# Table: volume per atom, band gap and effective electron mass for crystals of space group Cm

I calculated the volume per atom, band gap and effective electron mass of 10 crystals of space group Cm with PBEsol in VASP. The results are in the table. The mean atomic mass is not an output of the calculations but is fixed by the formula.

\begin{tabular}{lrrrr}
\hline
crystal & volume per atom (Å³) & band gap (eV) & mean atomic mass (u) & electron mass (mₑ) \\
\hline
GaIn3Te2S4 & 29.5 & 1.57 & 80 & 0.2 \\
Cd5SeS4 & 25.5 & 0.84 & 77 & 0.1 \\
CaMg2ZnCd2Se6 & 27.5 & 1.44 & 71 & 0.1 \\
LaYTa2O8 & 15.7 & 3.64 & 60 & 1.3 \\
Sr2ZrHfO6 & 14.0 & 3.56 & 54 & 0.6 \\
Y2AlGa2N5 & 11.9 & 1.79 & 41 & 0.8 \\
Y2ZrSiO7 & 14.5 & 4.64 & 37 & 0.5 \\
Mg2Zn2CdO5 & 12.6 & 1.07 & 37 & 0.2 \\
GaB4P5 & 13.0 & 0.36 & 27 & 0.3 \\
Al3Ga2BN6 & 9.9 & 3.06 & 26 & 0.3 \\
\hline
\end{tabular}

Crystals with a larger band gap mostly have a larger effective electron mass as well, though not without exceptions. CaMg2ZnCd2Se6 and GaB4P5 go against this. The band gap of CaMg2ZnCd2Se6 is larger (1.44 eV against 0.36 eV), but its effective electron mass is smaller (0.1 mₑ against 0.3 mₑ).

The band gap ranges from 0.36 eV for GaB4P5 to 4.64 eV for Y2ZrSiO7. The 4 crystals that contain oxygen have a mean band gap of 3.23 eV. For the others the mean is 1.51 eV.